The table lists the volume per atom, band gap and effective hole mass of 19 crystals of space group Cm, calculated with LDA in SIESTA 5.4.2.

| crystal | volume per atom (Å³) | band gap (eV) | hole mass (mₑ) |
|---|---|---|---|
| Si10GeSn | 21.2 | 0.4 | 0.192 |
| Rb3Ge3I6Br2Cl | 34.9 | 0.4 | 0.065 |
| GaAlSb2 | 28.5 | 0.5 | 0.085 |
| Al2GaIn5As2P6 | 23.8 | 0.6 | 0.161 |
| AlGaSe3 | 21.9 | 0.6 | 0.707 |
| Al4SbAsP2 | 22.8 | 0.7 | 0.267 |
| Ga4In2AsP5 | 22.0 | 0.9 | 0.156 |
| Ga3Se2S | 22.8 | 0.9 | 0.234 |
| B4PN3 | 7.2 | 1.1 | 0.345 |
| AlGaS3 | 18.5 | 1.2 | 0.944 |
| Al4As3P | 21.9 | 1.6 | 0.338 |
| Cs2Pb2Br3Cl3 | 36.5 | 1.9 | 0.428 |
| MgZnO2 | 11.5 | 2.1 | 0.835 |
| Mg2ZnCdS4 | 21.9 | 2.2 | 0.500 |
| CaMg2CdS4 | 24.4 | 2.6 | 1.721 |
| NaSiGeN3 | 11.2 | 3.2 | 1.570 |
| AlGaO3 | 9.7 | 3.4 | 3.485 |
| NaLiSi2Ge2N6 | 10.9 | 3.7 | 1.619 |
| LiSiGeN3 | 10.2 | 3.8 | 1.915 |

Broadly, a larger band gap goes with a larger effective hole mass in this set. Compare Al4As3P and AlGaSe3: Al4As3P has the larger band gap, 1.6 eV against 0.6 eV, yet its effective hole mass of 0.338 mₑ is smaller than the 0.707 mₑ found for AlGaSe3. Another exception is Mg2ZnCdS4. Compared with AlGaS3, it has a larger band gap, 2.2 eV against 1.2 eV, yet an effective hole mass that is smaller, 0.500 mₑ against 0.944 mₑ.

Band gaps calculated with LDA are usually smaller than measured ones. Because LDA usually gives slightly smaller volumes than measured, the densities here are likely slightly too high.